## Density of states near the Fermi level and Fermi velocity in a set of crystals that contain palladium

For 12 crystals that contain palladium, the density of states near the Fermi level and Fermi velocity were calculated with WC using Quantum ESPRESSO, and the results are given below. Before these calculations, the structures were relaxed with a different method, PBE. The mean atomic mass is taken from the formula, so it is not an output of the calculations.

| crystal | structure | DOS within 0.2 eV of the Fermi level (states/eV per atom) | mean Fermi velocity (×10⁵ m/s) | mean atomic mass (u) |
|---|---|---|---|---|
| Ni3Pd | P-6m2 | 2.124 | 1.9 | 71 |
| Fe3Pd | P-6m2 | 1.188 | 2.4 | 68 |
| Ni2PdPt | P4mm | 1.456 | 2.6 | 105 |
| Pd3Pt | Cu3Au type | 1.993 | 2.7 | 129 |
| Co3Pd | R-3m | 1.163 | 2.9 | 71 |
| Co3Pd | P-6m2 | 1.030 | 2.9 | 71 |
| CoPd | WC type | 1.058 | 3.3 | 83 |
| Fe2CoPd | P4/mmm | 0.681 | 3.4 | 69 |
| HfPdBi | I4mm | 0.480 | 5.3 | 165 |
| PdTe | NiAs type | 0.498 | 5.8 | 117 |
| NiPdSi | half-Heusler | 0.606 | 6.7 | 64 |
| PdBi | NiAs type | 0.493 | 8.2 | 158 |

Ni3Pd has the highest density of states near the Fermi level in the table, 2.124 states/eV per atom, and HfPdBi has the lowest, 0.480 states/eV per atom. The Fermi velocity and the density of states near the Fermi level tend to move in opposite directions: a higher Fermi velocity usually goes with a lower density of states near the Fermi level. The tendency does not hold for Pd3Pt and Fe3Pd. Although the Fermi velocity of Pd3Pt is higher (2.7 ×10⁵ m/s against 2.4 ×10⁵ m/s), its density of states near the Fermi level is higher (1.993 states/eV per atom against 1.188 states/eV per atom). The comparison of NiPdSi and HfPdBi gives one more exception. For NiPdSi, the Fermi velocity is 6.7 ×10⁵ m/s and the density of states near the Fermi level is 0.606 states/eV per atom, while for HfPdBi they are 5.3 ×10⁵ m/s and 0.480 states/eV per atom, so here the higher Fermi velocity comes with a density of states near the Fermi level that is higher.